Each row of the table is one of 9 crystals of space group Cm that contain sulfur, and the columns give the Poisson's ratio, density and longitudinal speed of sound. These numbers were not measured but calculated, with SevenNet-0 in SevenNet 0.13.0.

| crystal | Poisson's ratio | density (g/cm³) | longitudinal speed of sound (km/s) |
|---|---|---|---|
| Al2Se2S | 0.22 | 3.29 | 3.9 |
| Zr4Se3S5 | 0.26 | 4.23 | 3.5 |
| MgSn4Se2S3 | 0.32 | 4.99 | 3.7 |
| Sn4Te3SeS4 | 0.32 | 5.19 | 2.7 |
| AlGa3S6 | 0.33 | 3.63 | 5.2 |
| AlGaIn2S6 | 0.33 | 3.93 | 4.5 |
| Cd3Pb3Te3SeS2 | 0.35 | 7.32 | 2.9 |
| MgCd4HgS6 | 0.37 | 4.63 | 3.9 |
| MgCd4HgSeS5 | 0.37 | 4.77 | 3.8 |

The density spans a range from 3.29 g/cm³ for Al2Se2S up to 7.32 g/cm³ for Cd3Pb3Te3SeS2. These are the lowest and highest values in the table. As a rule, crystals with a higher density have a lower longitudinal speed of sound, though the rule does not hold in every case. MgCd4HgSeS5 does not follow this pattern. Its density of 4.77 g/cm³ is higher than the 4.23 g/cm³ of Zr4Se3S5, yet its longitudinal speed of sound, 3.8 km/s, is higher than that of Zr4Se3S5 (3.5 km/s). On average, the density is 3.62 g/cm³ for the 3 crystals that contain aluminium and 5.19 g/cm³ for all the others.